For 15 films with (11-20) faces, the mean nearest-neighbour distance, minimum direct gap and electron affinity were calculated with PBE in VASP 6.6.1 and collected in the table below.

```
crystal           crystal structure                    film  mean nearest-neighbour distance (Å)  minimum direct gap (eV)  electron affinity (eV)
B3SbP2(11-20)                  P3m1                   6.8 Å                                 1.98                    0.446                    4.79
LaAlO3(11-20)                  R-3c                  10.8 Å                                 1.99                    3.821                    2.37
ZnCdO2(11-20)                  P3m1                   6.9 Å                                 1.99                    0.921                    4.90
In2PN(11-20)                   P3m1                   7.8 Å                                 2.23                    0.682                    4.61
MgZn4SeS4(11-20)                R3m                   5.9 Å                                 2.33                    2.605                    3.52
AlInP2(11-20)                   R3m                   4.1 Å                                 2.37                    2.146                    3.66
Zn2CdSe3(11-20)                P3m1                   4.2 Å                                 2.44                    2.159                    3.67
ZnHgTeS(11-20)                  R3m                   6.5 Å                                 2.44                    1.061                    4.41
Al2SbP(11-20)                   R3m                   8.3 Å                                 2.44                    1.241                    4.18
MgCd4Se5(11-20)                 R3m                   4.4 Å                                 2.58                    2.064                    3.81
AlIn4As5(11-20)                 R3m                   8.6 Å                                 2.60                    0.945                    4.06
In2SbAs(11-20)                 P3m1                   4.5 Å                                 2.68                    1.572                    3.55
InAlSb2(11-20)                  R3m                   6.8 Å                                 2.73                    0.401                    4.58
HgCdTe2(11-20)                    –  7 Å, Te at the surface                                 2.82                    0.990                    4.11
CsLuS2(11-20)                  R-3m                   4.0 Å                                 2.83                    2.853                    2.10
```

At the two ends of the range of electron affinity stood ZnCdO2(11-20) with 4.90 eV and CsLuS2(11-20) with 2.10 eV. A larger electron affinity tended to go with a smaller minimum direct gap in this table. An example that did not follow was ZnCdO2(11-20) against InAlSb2(11-20). The electron affinity was 4.90 eV for ZnCdO2(11-20) and 4.58 eV for InAlSb2(11-20), yet the minimum direct gap of ZnCdO2(11-20) (0.921 eV) was larger than that of InAlSb2(11-20) (0.401 eV).